# Density of states near the Fermi level, layer spacing and band gap of sheets that contain platinum

The 15 sheets that contain platinum in the table come with their density of states near the Fermi level, layer spacing and band gap. These are PBE+D3(BJ) results from GPAW 26.7.0.

```
crystal	form	DOS within 0.2 eV of the Fermi level (states/eV per atom)	layer spacing (Å)	band gap (eV)
TaPtSeS3	2 layers	0.6	5.78	0.000
Pt2TeSe2S	2 layers	0.3	9.69	0.000
Pt2TeSe3	3 layers	0.3	9.75	0.000
Pt2TeSeS2	3 layers	0.2	9.63	0.000
PtTe	3 layers	0.5	6.54	0.000
PtBrCl	turned 180°, Br over Br	1.9	5.34	0.000
Pt3Te2Se4	2 layers	0.3	14.65	0.000
PtTeSe	parallel, Te over Te	0.2	4.99	0.000
Pt2TeS	turned 180°, S over Te	0.5	6.67	0.000
NiPtSe2	turned 180°, Se over Se	0.5	6.33	0.000
TiPtTe2Se2	2 layers	0.4	11.17	0.000
PtSe2	5 layers	0.2	4.86	0.000
PtTeS	4 layers	0.3	4.78	0.000
HfPtTe2S2	2 layers	0.2	6.03	0.000
PtSeS	5 layers	0.2	4.76	0.000
```

We see no clear pattern between density of states near the Fermi level and layer spacing in this set. The largest layer spacing in the table belongs to Pt3Te2Se4, at 14.65 Å. The smallest belongs to PtSeS, at 4.76 Å.